I ran PET-OMat-S+D3(BJ) calculations in UPET for 10 point defects in crystals that contain selenium, and the table gives their outward shift of the neighbours and maximum shift of a host atom.

| crystal | crystal structure | defect | mean outward shift of neighbours (Å) | max. shift of a host atom (Å) |
|---|---|---|---|---|
| Sb3AsTe3Se3 | Cm | Te-on-Se antisite (next to 3 As and 3 Sb), cell of 30 atoms | 0.11 | 0.266 |
| Mo2Se3S | P3m1 | S-on-Mo antisite (next to 3 S and 3 Se), cell of 24 atoms | 0.07 | 0.095 |
| HfSeS | P2_1/m | Se-on-S antisite, cell of 24 atoms | 0.03 | 0.030 |
| Sn3SeS5 | P3m1 | S vacancy (site 5 of 5), cell of 35 atoms | 0.02 | 0.678 |
| W2Mo2Se3S5 | P3m1 | W vacancy (site 1 of 2), cell of 35 atoms | 0.01 | 0.109 |
| ZrHf2Se2S4 | C2/m | S-on-Se antisite, cell of 27 atoms | -0.03 | 0.039 |
| W2Mo2SeS7 | Cm | S vacancy (site 4 of 7), cell of 23 atoms | -0.03 | 0.048 |
| Sn2SeS3 | Pm | Sn vacancy (next to 5 S and 1 Se), cell of 23 atoms | -0.04 | 0.727 |
| ZrHf2Se6 | P-3m1 | Hf vacancy, cell of 35 atoms | -0.05 | 0.083 |
| Cd3TeSeS | P3m1 | Se vacancy, cell of 23 atoms | -0.34 | 1.130 |

At the top of the outward shift of the neighbours range is the Te-on-Se antisite in Sb3AsTe3Se3 with 0.11 Å, and at the bottom is the Se vacancy in Cd3TeSeS with -0.34 Å. Knowing the outward shift of the neighbours of a crystal in this set says little about its maximum shift of a host atom.